Results for crystals of three elements: mean nearest-neighbour distance, isotopically pure lattice thermal conductivity at 300 K and density

Entries: 10 crystals of three elements. Columns: mean nearest-neighbour distance, isotopically pure lattice thermal conductivity at 300 K and density, as calculated with PET-MAD-S 1.6 in UPET. The mean atomic mass is not a calculated result. It follows from the formula.

\begin{tabular}{lrrrrr}
\hline
crystal & structure & mean nearest-neighbour distance (Å) & mean atomic mass (u) & lattice thermal conductivity at 300 K, single isotopes (W/(m K)) & density (g/cm³) \\
\hline
MgMoN2 & P6\_3/mmc & 2.12 & 37 & 62 & 6.4 \\
ScGaN2 & Pmc2\_1 & 1.98 & 36 & 43 & 4.6 \\
Mg2PN3 & Cmc2\_1 & 1.78 & 20 & 25 & 3.1 \\
Zn4S3O & P6\_3mc & 2.12 & 47 & 24 & 4.5 \\
ScAgO2 & P6\_3/mmc & 2.08 & 46 & 21 & 5.6 \\
AlInBi2 & R3m & 2.80 & 140 & 10 & 6.6 \\
NbGaO4 & C2/m & 1.88 & 38 & 8 & 5.0 \\
RbSnAs & P6\_3mc & 2.97 & 93 & 2 & 4.6 \\
MgCdSe2 & R-3m & 2.77 & 74 & 2 & 5.6 \\
MgHg4Te5 & I-4m2 & 2.83 & 146 & 1 & 6.9 \\
\hline
\end{tabular}

- Of all entries, MgMoN2 has the highest isotopically pure lattice thermal conductivity at 300 K at 62 W/(m K), while MgHg4Te5 has the lowest at 1 W/(m K).
- Where the isotopically pure lattice thermal conductivity at 300 K is higher, the mean atomic mass is lower in most cases.
- The comparison between MgMoN2 and Mg2PN3 breaks the pattern. The isotopically pure lattice thermal conductivity at 300 K is 62 W/(m K) for MgMoN2 and 25 W/(m K) for Mg2PN3, but the mean atomic mass of MgMoN2, 37 u, is higher than the 20 u found for Mg2PN3.
- Averaged over the 3 crystals that contain nitrogen, the isotopically pure lattice thermal conductivity at 300 K is 43 W/(m K), against 10 W/(m K) for the remaining ones.